**Crystals of four elements and their calculated band gaps**

Listed here are 9 crystals of four elements with their band gaps, calculated at the HSE06 level using VASP. The crystal structures were relaxed beforehand with a different method, r2SCAN. Unlike the other columns, the mean atomic mass was not calculated but derived from the formula of each crystal.

| crystal | band gap (eV) | mean atomic mass (u) |
|---|---|---|
| YScAl2O6 (Imm2) | 5.6 | 28.38 |
| Al3B2As2N3 (R3m) | 0.0 | 29.44 |
| Sr2SiGeO6 (P4/mmm) | 3.0 | 37.19 |
| Sc2TiPbO6 (R32) | 2.5 | 44.10 |
| AlGa2As2P (P3m1) | 1.9 | 57.87 |
| TaBi2SbO8 (P2/c) | 3.7 | 70.72 |
| CaHfPb2O6 (P4mm) | 2.2 | 72.90 |
| SrHf2PbO6 (P-6m2) | 3.9 | 74.78 |
| Zr10ZnCdPb6 (P-31m) | 0.0 | 129.62 |

In this table, the band gap and the mean atomic mass show no clear relation to each other. The 6 crystals that contain oxygen have a mean band gap of 3.5 eV, and the others one of 0.6 eV.